The table lists volume per atom, band gap and density for 12 crystals of space group I4_1/amd, calculated with vdW-DF-C09 in SIESTA. Mean atomic mass comes from the formula alone, not from the calculations.

```
crystal  mean atomic mass (u)  volume per atom (Å³)  band gap (eV)  density (g/cm³)
SiO2                     20.0                  8.76           5.76             3.80
ZrSiO4                   30.6                 10.96           4.62             4.63
HfO2                     70.2                 13.92           4.30             8.37
ZrO2                     41.1                 14.31           3.76             4.77
TiO2                     26.6                 11.36           2.02             3.89
SrCu2O2                  49.3                 14.28           1.74             5.74
BaCu2O2                  59.3                 16.13           1.47             6.10
CaCu2O2                  39.8                 12.76           1.35             5.18
SnO2                     50.2                 14.37           0.89             5.81
LuVS4                    59.0                 22.54           0.46             4.35
LuAsS4                   63.0                 23.62           0.00             4.43
CaSi2                    32.1                 20.33           0.00             2.62
```

Going down the group in CaCu2O2 1.35 eV, SrCu2O2 1.74 eV, BaCu2O2 1.47 eV, the band gap does not move in one direction throughout. Crystals with a larger band gap mostly have a smaller volume per atom. ZrO2 and CaCu2O2 run against this: ZrO2 has the larger band gap (3.76 eV against 1.35 eV), yet its volume per atom is larger, 14.31 Å³ against 12.76 Å³. Likewise, HfO2 has a larger band gap than TiO2 (4.30 eV against 2.02 eV) while its volume per atom (13.92 Å³) is larger than that of TiO2 (11.36 Å³).